**Results for point defects in crystals that contain antimony: maximum shift of a host atom and maximum gap near the Fermi level**

We calculated the maximum shift of a host atom and maximum gap near the Fermi level of 6 point defects in crystals that contain antimony with PBE+D3(BJ), using VASP 6.6.1, and the results are given below.

```json
[
  {"crystal": "ScSb3Te6", "crystal structure": "R3m", "defect": "Te vacancy (site 3 of 6), cell of 29 atoms", "max. shift of a host atom (Å)": 0.3, "max. gap near the Fermi level (eV)": 0.2},
  {"crystal": "Sb2Te2Se", "crystal structure": "R3m", "defect": "Li interstitial, cell of 36 atoms", "max. shift of a host atom (Å)": 0.3, "max. gap near the Fermi level (eV)": 0.2},
  {"crystal": "BiSb3Te6", "crystal structure": "R3m", "defect": "Sb vacancy (site 2 of 3), cell of 29 atoms", "max. shift of a host atom (Å)": 0.1, "max. gap near the Fermi level (eV)": 0.3},
  {"crystal": "Sb2TeSeS", "crystal structure": "R3m", "defect": "Sb-on-S antisite, cell of 35 atoms", "max. shift of a host atom (Å)": 0.1, "max. gap near the Fermi level (eV)": 0.3},
  {"crystal": "AlSbSe3", "crystal structure": "P3m1", "defect": "Al interstitial, cell of 36 atoms", "max. shift of a host atom (Å)": 1.8, "max. gap near the Fermi level (eV)": 0.7},
  {"crystal": "Sb4Se3SI4", "crystal structure": "Pm", "defect": "Se-on-I antisite (site 3 of 4), cell of 24 atoms", "max. shift of a host atom (Å)": 0.2, "max. gap near the Fermi level (eV)": 1.2}
]
```

The values showed no evident connection between maximum shift of a host atom and maximum gap near the Fermi level.